Calculated maximum shift of a host atom, outward shift of the neighbours and gap between filled and empty levels of point defects in crystals that contain lead

This entry covers 13 point defects in crystals that contain lead. Their maximum shift of a host atom, outward shift of the neighbours and gap between filled and empty levels were calculated with r2SCAN, using the unnamed plane-wave code.

| crystal | crystal structure | defect | max. shift of a host atom (Å) | mean outward shift of neighbours (Å) | gap between filled and empty levels (eV) |
|---|---|---|---|---|---|
| KNaLi6Pb2O8 | P1 | Pb-on-Li antisite (site 6 of 6), cell of 36 atoms | 0.51 | 0.276 | 0.000 |
| CaTi2PbO6 | P4mm | Ca-on-Ti antisite (site 2 of 2), cell of 40 atoms | 0.29 | 0.210 | 0.000 |
| Mg3Pb4Se4S3 | R3m | Pb-on-Mg antisite (site 3 of 3), cell of 42 atoms | 0.24 | 0.208 | 0.699 |
| MoPbO4 | I4_1/a | O vacancy, cell of 23 atoms | 0.73 | 0.174 | 0.497 |
| Na2PbO2 | P2_12_12_1 | O vacancy (next to 5 Na and 1 Pb), cell of 39 atoms | 0.21 | 0.116 | 1.168 |
| Sn4Pb2Se3S3 | Pm | Pb-on-S antisite (site 3 of 3), cell of 24 atoms | 0.57 | 0.057 | 0.000 |
| Pb4TeSe3 | Cmmm | Se-on-Pb antisite (next to 4 Se and 2 Te), cell of 32 atoms | 0.30 | 0.039 | 0.186 |
| Sn3Pb3Se5S | P3m1 | Sn-on-Se antisite (site 2 of 5), cell of 36 atoms | 0.07 | -0.003 | 0.000 |
| SnPb5Te4S2 | Pm | Pb-on-Te antisite (site 3 of 4), cell of 24 atoms | 0.11 | -0.004 | 0.000 |
| PbSe | rock salt | Se vacancy, cell of 31 atoms | 0.07 | -0.071 | 0.000 |
| K2Ge2Pb2O7 | P-3 | O vacancy (4-fold site), cell of 25 atoms | 0.47 | -0.097 | 2.283 |
| SnPb5Se2S4 | Cmmm | Se vacancy (site 1 of 2), cell of 23 atoms | 0.13 | -0.100 | 0.000 |
| Si3Ge6SnPb2 | P31m | Pb vacancy, cell of 35 atoms | 0.73 | -0.601 | 0.000 |

These data show no clear trend of maximum shift of a host atom with outward shift of the neighbours. Split the table into the 5 crystals that contain tin and the rest. The mean outward shift of the neighbours is -0.130 Å for the first group and 0.107 Å for the second. The outward shift of the neighbours is largest for the Pb-on-Li antisite in KNaLi6Pb2O8, with 0.276 Å. It is smallest for the Pb vacancy in Si3Ge6SnPb2, with -0.601 Å.